**Point defects in crystals that contain chlorine and their maximum atomic spin moment and gap between filled and empty levels**

For 9 point defects in crystals that contain chlorine, the maximum atomic spin moment and gap between filled and empty levels were calculated with PBE, using SIESTA 5.4.2, and the results are collected in the following table. The crystal structures had been relaxed with PBEsol before these calculations.

| crystal | crystal structure | defect | max. spin moment of an atom (μB) | gap between filled and empty levels (eV) |
|---|---|---|---|---|
| Na2MnCl4 | Pbam | Mn vacancy, cell of 27 atoms | 4.361 | 0.00 |
| LiAgCl2 | R-3m | Co-doped, cell of 28 atoms | 1.937 | 0.05 |
| CaCl2 | Pnnm | 12.5% S | 0.856 | 0.75 |
| KZn2BCl2O3 | R32 | Se-doped, cell of 36 atoms | 0.827 | 0.00 |
| LiCl | rock salt | Pt-doped, cell of 32 atoms | 0.645 | 0.67 |
| BaClF | P4/nmm | Ba vacancy, cell of 23 atoms | 0.324 | 0.00 |
| Ba2CuClO2 | R-3m | Cd-doped, cell of 24 atoms | 0.304 | 0.12 |
| NaCl | rock salt | Cl vacancy, cell of 31 atoms | 0.123 | 0.30 |
| CsCl | CsCl type | Cl vacancy, cell of 31 atoms | 0.092 | 0.00 |

In this table, the gap between filled and empty levels and the maximum atomic spin moment show no clear relation.